Below are band gap and effective hole mass of 6 crystals that contain bromine. All values were calculated with LDA in GPAW with local orbitals. The structures used here are PBE+D3(BJ) relaxations.

| crystal | structure | band gap (eV) | hole mass (mₑ) |
|---|---|---|---|
| LiGaBr4 | Cmmm | 0.80 | 1.06 |
| LiInBr4 | Cmmm | 1.15 | 1.17 |
| LiScBr4 | Cmmm | 1.82 | 1.22 |
| LiAlBr4 | Cmmm | 2.11 | 1.06 |
| LiSbBr2F2 | Pmn2_1 | 2.63 | 1.38 |
| BeBrCl | Pbam | 5.33 | 2.15 |

The largest band gap belongs to BeBrCl (5.33 eV), the smallest to LiGaBr4 (0.80 eV). The band gap and the effective hole mass tend to rise together: a larger band gap mostly comes with a larger effective hole mass. The trend fails for LiAlBr4 against LiInBr4. Band gap: 2.11 eV and 1.15 eV. Effective hole mass: 1.06 mₑ and 1.17 mₑ. So LiAlBr4 has the larger band gap, yet its effective hole mass is smaller. In the series LiAlBr4 2.11 eV, LiGaBr4 0.80 eV, LiInBr4 1.15 eV, one element moves down its group, but the band gap neither rises nor falls throughout.